Maximum zone-centre phonon frequency without LO shift, Fermi velocity and density of states near the Fermi level of crystals of two elements

Using the unnamed code and HSE12s, we calculated the maximum zone-centre phonon frequency without LO shift, Fermi velocity and density of states near the Fermi level of 7 crystals of two elements, and the table that follows lists them for each crystal.

```
crystal     structure  max. phonon at Γ, no LO shift (cm⁻¹)  mean Fermi velocity (×10⁵ m/s)  DOS within 0.2 eV of the Fermi level (states/eV per atom)
TiNi3      Cu3Au type                                   277                           2.678                                                       0.31
BaGa2          P6/mmm                                   189                           3.668                                                       0.50
InMo3          P4/mmm                                   295                           4.073                                                       0.45
Ta3In          P4/mmm                                   189                           4.614                                                       0.43
TiIr3      Cu3Au type                                   209                           5.684                                                       0.48
TiAl3      Cu3Au type                                   357                           5.859                                                       0.49
Zn2Si    antifluorite                                   230                          10.204                                                       0.17
```

The density of states near the Fermi level ranges from 0.17 states/eV per atom for Zn2Si up to 0.50 states/eV per atom for BaGa2. For this set of crystals, the Fermi velocity neither rises nor falls in any recognisable way with the density of states near the Fermi level.